Calculations with PET-OMat-S in UPET gave formation energy, density, lattice parameter a and lattice parameter b for 15 crystals of space group P2/m that contain carbon. The table collects the results.

<table>
<tr><th>crystal</th><th>formation energy (eV/atom)</th><th>density (g/cm³)</th><th>a (Å)</th><th>b (Å)</th></tr>
<tr><td>Zr6CN5</td><td>-1.690</td><td>7.08</td><td>5.6545</td><td>3.2649</td></tr>
<tr><td>TaNb2C3</td><td>-0.563</td><td>9.81</td><td>5.5109</td><td>3.1793</td></tr>
<tr><td>Hf2VC3</td><td>-0.722</td><td>10.78</td><td>5.5080</td><td>3.1906</td></tr>
<tr><td>Ta8NbWC10</td><td>-0.538</td><td>13.71</td><td>5.4755</td><td>3.1649</td></tr>
<tr><td>Nb6CN5</td><td>-0.868</td><td>7.92</td><td>5.4669</td><td>3.1446</td></tr>
<tr><td>TiTaNb2C4</td><td>-0.673</td><td>8.66</td><td>5.4527</td><td>3.1523</td></tr>
<tr><td>HfTi2MoC4</td><td>-0.695</td><td>8.08</td><td>5.3962</td><td>3.1184</td></tr>
<tr><td>TiTa2VC4</td><td>-0.666</td><td>10.09</td><td>5.3269</td><td>3.1043</td></tr>
<tr><td>TiWCN</td><td>-0.674</td><td>10.68</td><td>5.0927</td><td>2.9381</td></tr>
<tr><td>TaNbC</td><td>-0.571</td><td>11.20</td><td>4.9917</td><td>3.1283</td></tr>
<tr><td>NbVC</td><td>-0.467</td><td>6.83</td><td>4.8144</td><td>3.0631</td></tr>
<tr><td>GaAgB4C4</td><td>0.186</td><td>4.23</td><td>4.7241</td><td>2.7742</td></tr>
<tr><td>AlAgB4C4</td><td>0.038</td><td>3.91</td><td>4.7130</td><td>2.7676</td></tr>
<tr><td>AgAuB4C4</td><td>0.270</td><td>5.54</td><td>4.6092</td><td>2.7578</td></tr>
<tr><td>CaGa2C2</td><td>0.485</td><td>4.53</td><td>4.2049</td><td>3.2749</td></tr>
</table>

The lattice parameter a is largest for Zr6CN5 (5.6545 Å). It is smallest for CaGa2C2 (4.2049 Å). A higher formation energy mostly goes with a smaller lattice parameter a. This is a tendency, not a strict rule. Compare TaNb2C3 with HfTi2MoC4. The formation energy of TaNb2C3 is higher: -0.563 eV/atom against -0.695 eV/atom. The lattice parameter a of TaNb2C3 is larger: 5.5109 Å against 5.3962 Å. Split the table by whether the crystals contain boron. The 3 that do have a mean lattice parameter a of 4.6821 Å. The others have a mean of 5.2413 Å.